The table lists 9 crystals that contain arsenic. For each, it gives the minimum optical phonon frequency, Poisson's ratio and Young's modulus. All values were calculated with PET-OMat-S in UPET.

\begin{tabular}{lrrr}
\hline
crystal & min. optical phonon at Γ (cm⁻¹) & Poisson's ratio & Young's modulus (GPa) \\
\hline
CaMg2AsP (P3m1) & 130 & 0.21 & 91.1 \\
Al3Ga3AsP5 (P1) & 96 & 0.24 & 116.6 \\
AlGa4As5 (I-4) & 85 & 0.23 & 96.6 \\
Mg5Co9As7 (P-6) & 73 & 0.35 & 112.2 \\
Al2Ga2Sb3As (Fmm2) & 63 & 0.24 & 76.5 \\
Ga2InAsN2 (P3m1) & 57 & 0.32 & 104.6 \\
AlIn2SbAs2 (Cm) & 47 & 0.27 & 65.8 \\
CaMgAsI (Pmm2) & 39 & 0.40 & 13.9 \\
AlGaInAs3 (P6\_3mc) & 31 & 0.26 & 81.2 \\
\hline
\end{tabular}

Compare the Poisson's ratio with the minimum optical phonon frequency. Crystals with a higher Poisson's ratio mostly have a lower minimum optical phonon frequency. This is a tendency, not a rule. Not every pair fits. Mg5Co9As7 has the higher Poisson's ratio, 0.35 compared with 0.26 for AlGaInAs3. Its minimum optical phonon frequency, 73 cm⁻¹, is higher than the 31 cm⁻¹ of AlGaInAs3.

Some crystals in this list exist only on paper. Whether the others can all be made is not shown by these calculations.